Band gap and surface energy of films with (11-20) faces

Listed: 6 films with (11-20) faces, with their band gap and surface energy from optB88-vdW calculations in SIESTA.

| crystal | crystal structure | film | band gap (eV) | surface energy (J/m²) |
|---|---|---|---|---|
| BaHfN2(11-20) | R3m | 7.3 Å | 0.5 | 1.012 |
| NiCu(11-20) | R-3m | 4.9 Å | 0.0 | 2.567 |
| MgPb3(11-20) | P-6m2 | 3.5 Å | 0.0 | 0.555 |
| Si3C(11-20) | P3m1 | 10.1 Å | 0.0 | 0.743 |
| NaBiS2(11-20) | R-3m | 4.1 Å | 2.2 | 0.486 |
| CsSbF6(11-20) | R-3 | 7.6 Å | 4.4 | 0.238 |

Band gap and surface energy mostly run opposite: a larger band gap usually means a lower surface energy. This does not hold for BaHfN2(11-20) and MgPb3(11-20). The band gap of BaHfN2(11-20), 0.5 eV, exceeds the 0.0 eV of MgPb3(11-20), but the surface energy of BaHfN2(11-20) is higher: 1.012 J/m² against 0.555 J/m². Range of the surface energy: from 0.238 J/m² for CsSbF6(11-20) to 2.567 J/m² for NiCu(11-20).